## Calculated defect formation energy, outward shift of the neighbours and maximum shift of a host atom of point defects in crystals that contain sulfur

Please find below the defect formation energy, outward shift of the neighbours and maximum shift of a host atom of 11 point defects in crystals that contain sulfur, which I calculated with PBEsol in VASP 6.6.1.

```
crystal,crystal structure,defect,defect formation energy (eV),mean outward shift of neighbours (Å),max. shift of a host atom (Å)
GaInS3,R32,"In-on-Ga antisite, cell of 30 atoms",0.00,0.1,0.14
Pb5SeS4,R-3m,"Se-on-S antisite (site 2 of 2), cell of 30 atoms",0.07,0.1,0.06
Zn3TeSeS,P3m1,"Te-on-Se antisite, cell of 24 atoms",0.67,0.1,0.19
Zn3Hg2SeS4,R3m,"S vacancy (site 2 of 4), cell of 29 atoms",1.31,-0.4,0.60
Zn6CdHgS8,P3m1,"S vacancy (site 1 of 8), cell of 47 atoms",1.88,-0.4,0.53
ZnCdC4S4N4,I-4,"N-on-S antisite, cell of 28 atoms",1.97,0.0,0.23
NiSbS,P2_13,"S vacancy, cell of 23 atoms",2.07,-0.1,0.47
Nb2PdSe3S3,–,"Se vacancy (site 1 of 3), sheet, cell of 26 atoms",2.23,0.0,0.14
ZnCd6S7,R3,"S vacancy (site 1 of 3), cell of 27 atoms",2.55,-0.2,0.58
VCu3S4,I-42m,"Cu-on-V antisite, cell of 32 atoms",2.73,0.0,0.10
K3NaS2O8,P-3m1,"S vacancy, cell of 27 atoms",13.84,-0.2,0.37
```

- Crystals with a larger outward shift of the neighbours tend, on the whole, to have a smaller maximum shift of a host atom.
- An exception can be seen in the Te-on-Se antisite in Zn3TeSeS, whose outward shift of the neighbours (0.1 Å) is larger than that of the Cu-on-V antisite in VCu3S4 (0.0 Å), while its maximum shift of a host atom (0.19 Å) is larger than that of the Cu-on-V antisite in VCu3S4 (0.10 Å).
- At 0.60 Å, the maximum shift of a host atom of the S vacancy in Zn3Hg2SeS4 is the largest in the table. That of the Se-on-S antisite in Pb5SeS4, at 0.06 Å, is the smallest.
- Averaged over the 5 crystals that contain zinc, the maximum shift of a host atom is 0.43 Å. For the remaining crystals it is 0.21 Å.

I have treated the defects as neutral, and the energies are stated relative to the pure elements, with which atoms are exchanged.